## Results for crystals that contain lead: maximum zone-centre phonon frequency without LO shift, elastic constant C12, Poisson's ratio and density

We calculated maximum zone-centre phonon frequency without LO shift, elastic constant C12, Poisson's ratio and density for 11 crystals that contain lead with rVV10 in the unnamed plane-wave code, and the results are collected in the table below.

| crystal | structure | max. phonon at Γ, no LO shift (cm⁻¹) | C12 (GPa) | Poisson's ratio | density (g/cm³) |
|---|---|---|---|---|---|
| Pb3I5Br | P3m1 | 126 | 12.78 | 0.318 | 5.905 |
| ZnPbS2 | P6_3mc | 331 | 36.88 | 0.342 | 5.630 |
| Sc2PbTe4 | R-3m | 223 | 20.48 | 0.278 | 5.945 |
| CdPbPF | P4/nmm | 278 | 36.16 | 0.383 | 7.356 |
| TiSnPb2O6 | P4mm | 787 | 101.21 | 0.292 | 7.764 |
| PbAs2Te2S2 | R-3m | 239 | 23.69 | 0.257 | 5.946 |
| PbAs2Te2Se2 | R-3m | 194 | 21.70 | 0.252 | 6.402 |
| ZnPbTe2 | P6_3mc | 177 | 25.61 | 0.336 | 6.390 |
| GePbC2 | P-6m2 | 737 | 118.80 | 0.279 | 6.640 |
| SnPb2I6 | P-3m1 | 137 | 10.83 | 0.301 | 5.659 |
| PbSb2Te2S2 | R-3m | 225 | 23.13 | 0.261 | 6.090 |

Sorting by elastic constant C12 mostly sorts by maximum zone-centre phonon frequency without LO shift as well: crystals with a higher elastic constant C12 generally show a higher maximum zone-centre phonon frequency without LO shift. The trend breaks for ZnPbTe2 and Sc2PbTe4. With 25.61 GPa against 20.48 GPa, the elastic constant C12 of ZnPbTe2 is higher, while its maximum zone-centre phonon frequency without LO shift of 177 cm⁻¹ is lower than the 223 cm⁻¹ of Sc2PbTe4. For maximum zone-centre phonon frequency without LO shift, the range runs from 126 cm⁻¹ for Pb3I5Br up to 787 cm⁻¹ for TiSnPb2O6.